Using VASP 6.6.1 with PBEsol, we computed the surface energy and work function of 11 films that contain nickel. The table gives the values.

| crystal | crystal structure | film | surface energy (J/m²) | work function (eV) |
|---|---|---|---|---|
| NiTe(11-20) | NiAs type | 4.0 Å | 0.51 | 4.3 |
| AlNi2As(010) | Pmc2_1 | 5.6 Å | 1.07 | 4.6 |
| LaZnNi(10-10) | P-62m | 12.3 Å | 1.30 | 2.8 |
| NiSi2(110) | fluorite | 3.8 Å | 1.46 | 4.6 |
| Ni3Au2(10-11) | R-3m | 4.7 Å | 1.53 | 5.1 |
| ZrNiSi2(100) | Pmn2_1 | 5.8 Å | 1.66 | 4.2 |
| Zn3Ni2Cu(110) | P4/mmm | 3.8 Å | 1.68 | 4.4 |
| Zr2Ni(101) | I4/mcm | 8.0 Å | 1.97 | 3.6 |
| TiGaNi(10-10) | P-62m | 5.8 Å | 2.44 | 4.3 |
| HfCoNiSi2(100) | I-4m2 | 7.4 Å | 2.60 | 4.5 |
| NiMo(110) | P4/mmm | 9.2 Å | 2.87 | 4.4 |

The surface energy was highest for NiMo(110) (2.87 J/m²) and lowest for NiTe(11-20) (0.51 J/m²). Across the table, the surface energy gave no clear indication of the work function.